For 10 single layers that contain sulfur, the mean nearest-neighbour distance and energy above the bulk were calculated with PET-MAD-S 1.6+D3(BJ), using UPET 0.3.1, and are given in the following table.

```
crystal     mean nearest-neighbour distance (Å)  energy above the bulk (J/m²)
Sn3Se5S                                  2.6553                          0.30
Sn2SeS3                                  2.5941                          0.30
Sn4SeS7                                  2.5792                          0.29
Zr2Hf3S10                                2.5471                          0.34
ScAuSeS                                  2.4764                          0.39
TiMo3Se2S6                               2.4245                          0.44
W3SeS5                                   2.4193                          0.49
MoS2                                     2.4046                          0.45
Ta2NiS5                                  2.3372                          0.41
MgAu2SiS4                                2.2271                          0.41
```

- The energy above the bulk and the mean nearest-neighbour distance tend to move in opposite directions across the table.
- An exception is W3SeS5 compared with MgAu2SiS4. Although W3SeS5 has the higher energy above the bulk, 0.49 J/m² against 0.41 J/m², its mean nearest-neighbour distance of 2.4193 Å is larger than the 2.2271 Å of MgAu2SiS4.
- Of the crystals listed, 3 contain tin. Their mean energy above the bulk is 0.30 J/m², while that of the others is 0.42 J/m².